Here we have 6 crystals of space group P4/n that contain oxygen, and for each one the lattice parameter a, formation energy and maximum atomic spin moment were calculated with PBE+U, using VASP 6.6.1.

```
crystal,a (Å),formation energy (eV/atom),max. spin moment of an atom (μB)
CrWO5,6.99,-1.94,2.5
CrMoO5,6.90,-1.93,2.5
CaMn4O9,8.56,-1.75,3.4
MgMn4O9,7.59,-1.75,3.8
CrSeO5,6.56,-1.36,2.5
VNO5,5.60,-1.13,0.0
```

- The lattice parameter a and the maximum atomic spin moment go the same way on the whole, in that the larger the one, the larger the other, as a rule rather than without fail.
- Compare CaMn4O9 with MgMn4O9. The lattice parameter a is larger for CaMn4O9 (8.56 Å against 7.59 Å), but the maximum atomic spin moment of CaMn4O9 is smaller (3.4 μB against 3.8 μB).
- CaMn4O9 comes out with the largest lattice parameter a in the table, 8.56 Å, while VNO5 has the smallest, 5.60 Å.